# The mean nearest-neighbour distance, density and band gap of crystals of two elements

Calculations with r2SCANh, carried out in the unnamed code, give the mean nearest-neighbour distance, density and band gap of the 6 crystals of two elements listed below. Derived from the formula alone, the mean atomic mass is not a calculated result.

```json
[
  {"crystal": "Sc2Se3", "structure": "C2/m", "mean nearest-neighbour distance (Å)": 2.6362, "density (g/cm³)": 4.470, "band gap (eV)": 1.6, "mean atomic mass (u)": 65.4},
  {"crystal": "SiSn", "structure": "P3m1", "mean nearest-neighbour distance (Å)": 2.5965, "density (g/cm³)": 4.513, "band gap (eV)": 1.1, "mean atomic mass (u)": 73.4},
  {"crystal": "Gd2O3", "structure": "R-3c", "mean nearest-neighbour distance (Å)": 2.2756, "density (g/cm³)": 7.881, "band gap (eV)": 5.1, "mean atomic mass (u)": 72.5},
  {"crystal": "Sc2O3", "structure": "C2/m", "mean nearest-neighbour distance (Å)": 2.0283, "density (g/cm³)": 3.827, "band gap (eV)": 5.3, "mean atomic mass (u)": 27.6},
  {"crystal": "Ga2O3", "structure": "R-3c", "mean nearest-neighbour distance (Å)": 1.9190, "density (g/cm³)": 6.522, "band gap (eV)": 4.6, "mean atomic mass (u)": 37.5},
  {"crystal": "SiC", "structure": "P3m1", "mean nearest-neighbour distance (Å)": 1.8814, "density (g/cm³)": 3.240, "band gap (eV)": 2.7, "mean atomic mass (u)": 20.0}
]
```

Where the density is higher, the mean atomic mass is mostly higher too. An exception to the tendency is found in Gd2O3 and SiSn, where the density is higher for Gd2O3 (7.881 g/cm³ versus 4.513 g/cm³) while the mean atomic mass of Gd2O3 is lower (72.5 u versus 73.4 u). The lower density of SiSn compared with Gd2O3, in spite of its heavier atoms, comes from the larger space each atom takes up. With a volume per atom of 27.0 Å³ against 15.3 Å³, the volume term outweighs the mass term. Averaged over the 3 crystals that contain oxygen, the density is 6.077 g/cm³. For the remaining crystals the mean is 4.074 g/cm³. At one end of the range lies Gd2O3, with a density of 7.881 g/cm³. At the other lies SiC, with 3.240 g/cm³.